# Computed band gap and effective electron mass of crystals that contain platinum

Let's look at 10 crystals that contain platinum. We use VASP with rSCAN to calculate their band gap and effective electron mass, and the table sums them up.

```
crystal            structure  band gap (eV)  electron mass (mₑ)
HfPtSi          half-Heusler           1.45                 1.1
HfPtGe          half-Heusler           1.29                 1.0
Ti4PdPt3Si4            P-43m           1.02                 0.5
Ti4PdPt3Si2Sn2          Cmm2           0.90                 1.6
Ti4PdPt3SiSn3            R3m           0.85                 1.4
Ti4PdPt3Sn4            P-43m           0.83                 1.3
PtS                 P4_2/mmc           0.71                 1.1
ZnPt3O6                 Cmmm           0.49                 1.7
CdPt3O6                 Cmmm           0.38                 2.6
HgPt3O6                 Cmmm           0.30                 5.5
```

Effective electron mass and band gap tend to pull in opposite directions here: a larger effective electron mass usually comes with a smaller band gap. Ti4PdPt3Si2Sn2 breaks this: its effective electron mass is 1.6 mₑ against 1.1 mₑ for PtS, so it has the larger effective electron mass, yet its band gap of 0.90 eV is larger than the 0.71 eV of PtS. Another pair that doesn't fit is HfPtSi and Ti4PdPt3Si4. If you put their numbers side by side, the effective electron mass is 1.1 mₑ for HfPtSi and 0.5 mₑ for Ti4PdPt3Si4, so HfPtSi has the larger effective electron mass. The band gap, though, is 1.45 eV for HfPtSi and 1.02 eV for Ti4PdPt3Si4, which makes it larger for HfPtSi.

We cannot tell from calculations of this kind whether each crystal here can actually be made, and some are known only on paper.